**Computed density and volume per atom of crystals that contain platinum**

Below are the density and volume per atom of 17 crystals that contain platinum. These were computed, not measured. We used PET-OMAD-S as run in UPET 0.3.1. Unlike the other columns, the mean atomic mass was not computed. It was derived from the formula.

```
crystal             mean atomic mass (u)  density (g/cm³)  volume per atom (Å³)
CuPt3 (Cu3Au type)                162.20             19.0                14.153
Pt8Bi2Te (P4/mmm)                 191.47             17.5                18.179
CuPt (I4_1/amd)                   129.31             16.1                13.365
AgPt (Pmmm)                       151.48             16.0                15.684
AgPt (I4_1/amd)                   151.48             16.0                15.704
LiPt5 (P6/mmm)                    163.72             15.9                17.152
Pt4SiGe3 (Pm)                     128.29             13.5                15.824
Pt8Si7Ge (Cm)                     114.37             12.6                15.033
NiPtSi (P6_3/mmc)                  93.95             12.6                12.406
PdPtSnBi (P3m1)                   157.30             12.4                21.105
Tl4Pt (Im-3m)                     202.52             12.1                27.862
NiCu9Pt2 (P4/mmm)                  85.06             11.9                11.903
Pt4Si3Ge3 (P-6m2)                 108.25             10.8                16.671
Pt4Te3S (I-42m)                   149.40             10.3                24.156
Pt2Si3 (P-3m1)                     94.88             10.0                15.769
Al2NiPt (Pmn2_1)                   76.93              9.4                13.564
Li2PtF6 (P4_2/mnm)                 35.88              5.4                10.975
```

The volume per atom was largest for Tl4Pt (27.862 Å³) and smallest for Li2PtF6 (10.975 Å³). We saw a tendency in the table. Where the mean atomic mass was higher, the volume per atom was mostly larger too. Compare CuPt3 with Pt4Si3Ge3. The mean atomic mass of CuPt3 was 162.20 u, that of Pt4Si3Ge3 was 108.25 u. The volume per atom came to 14.153 Å³ and 16.671 Å³. So the volume per atom of CuPt3 was smaller, against the tendency. Among the crystals that contain nickel, 3 in all, the volume per atom averaged 12.624 Å³. The remaining crystals averaged 17.259 Å³. Compare AgPt (Pmmm) with Pt4Te3S. Their mean atomic mass values were close, 151.48 u and 149.40 u. Their volume per atom values, 15.684 Å³ and 24.156 Å³, were clearly apart.